## Elemental crystals and their volume per atom and density

We report the volume per atom and density of 9 elemental crystals. The values were obtained from revPBE+D4 calculations in the unnamed plane-wave code.

```
crystal	structure	volume per atom (Å³)	density (g/cm³)
In	hcp	26.3	7.25
Zr	hcp	23.3	6.50
As	Pm-3m	19.0	6.55
Ge	I4_1/amd	18.3	6.58
Ti	hcp	17.3	4.59
Au	fcc	17.2	19.03
W	bcc	15.8	19.33
Co	P-3m1	10.6	9.28
C	diamond	5.6	3.57
```

In this table, the volume per atom and the density show no clear relation. The density equals the mean atomic mass divided by the volume per atom. With the mass in u and the volume in Å³, multiplying by 1.6605 gives the density in g/cm³.